**Maximum shift of a host atom, maximum gap near the Fermi level and defect formation energy, point defects in crystals that contain tellurium**

This table gives 8 point defects in crystals that contain tellurium with their maximum shift of a host atom, maximum gap near the Fermi level and defect formation energy, calculated in CP2K with optB88-vdW.

```
crystal,crystal structure,defect,max. shift of a host atom (Å),max. gap near the Fermi level (eV),defect formation energy (eV)
Li3NbTe2S2,Cmm2,"S-on-Te antisite, cell of 32 atoms",0.3,1.151,-1.24
GeBi2Te4,R-3m,"Te vacancy (3-fold site), cell of 27 atoms",0.4,0.449,1.56
WMoTeS3,P3m1,"S-on-Te antisite, cell of 24 atoms",0.0,0.403,-1.96
Sb4Te2Se3S,Cm,"S-on-Se antisite (site 1 of 3), cell of 30 atoms",0.1,0.396,-0.11
BiSb3Te6,R3m,"Sb vacancy (site 2 of 3), cell of 29 atoms",0.2,0.355,1.91
GeSb2Te2Se2,R3m,"Sb vacancy (next to 6 Se), cell of 27 atoms",0.4,0.329,1.40
BaTe,CsCl type,"Te interstitial, cell of 33 atoms",0.8,0.321,4.02
Pb4TeSe3,Cmmm,"Pb interstitial, cell of 33 atoms",1.4,0.268,2.43
```

Maximum gap near the Fermi level tends to be smaller where defect formation energy is higher. Compare the Te vacancy in GeBi2Te4 and the S-on-Se antisite in Sb4Te2Se3S. The Te vacancy in GeBi2Te4 has a higher defect formation energy (1.56 eV vs −0.11 eV), but its maximum gap near the Fermi level is larger: 0.449 eV vs 0.396 eV. Crystals that contain sulfur (3 of them) average 0.650 eV in maximum gap near the Fermi level. The others average 0.344 eV. Of all entries, the S-on-Te antisite in Li3NbTe2S2 has the largest maximum gap near the Fermi level, 1.151 eV, and the Pb interstitial in Pb4TeSe3 the smallest maximum gap near the Fermi level, 0.268 eV. Each defect is neutral, and its energy is for atoms exchanged with the pure elements.